# Results for elemental crystals: Debye temperature and elastic constant C11

For 6 elemental crystals, the Debye temperature and elastic constant C11 come from calculations with PBE+D3 in CP2K. The table collects them.

```
crystal  structure  elastic Debye temperature (K)  C11 (GPa)
Te          P3_221                            194         52
Sn          I4/mmm                            120         60
In          I4/mmm                             97         47
As           Pm-3m                            318        180
Ge         diamond                            339        103
Te          P3_121                            185         47
```

As a tendency, the elastic constant C11 is higher in crystals whose Debye temperature is higher. Te (P3_221) and Sn break the tendency. With 194 K, Te (P3_221) has a higher Debye temperature than Sn, which has 120 K. Yet the elastic constant C11 of Te (P3_221), 52 GPa, is lower than that of Sn, 60 GPa.